# Exercise: energy above the bulk, layer spacing, electron affinity and minimum direct gap for sheets that contain selenium

The table lists the energy above the bulk, layer spacing, electron affinity and minimum direct gap of 7 sheets that contain selenium. All values were calculated with rev-vdW-DF2 in VASP.

| crystal | form | energy above the bulk (J/m²) | layer spacing (Å) | electron affinity (eV) | minimum direct gap (eV) |
|---|---|---|---|---|---|
| Hf4Se3S5 | 2 layers | 0.33 | 6.02 | 5.30 | 0.77 |
| Sb4Te3Se3 | 2 layers | 0.36 | 9.90 | 4.85 | 0.36 |
| Sb2Se3 | 2 layers | 0.47 | 6.05 | 4.48 | 0.85 |
| BiSb3Te3Se3 | 2 layers | 0.36 | 9.96 | 4.91 | 0.36 |
| PtSe2 | 2 layers | 0.45 | 5.14 | 4.85 | 0.82 |
| PbSe | 3 layers | 0.44 | 6.00 | 3.67 | 0.97 |
| In2SeS | 2 layers | 0.24 | 8.34 | 4.94 | 1.17 |

Sb2Se3 has the highest energy above the bulk in the table, 0.47 J/m². The lowest energy above the bulk belongs to In2SeS, with 0.24 J/m². The energy above the bulk and the electron affinity mostly move in opposite ways. A crystal with a higher energy above the bulk usually has a smaller electron affinity. Not every pair follows the trend. Take Hf4Se3S5 and In2SeS, with an energy above the bulk of 0.33 J/m² and 0.24 J/m². The electron affinity values are 5.30 eV and 4.94 eV. So the electron affinity of Hf4Se3S5 is larger, against the trend.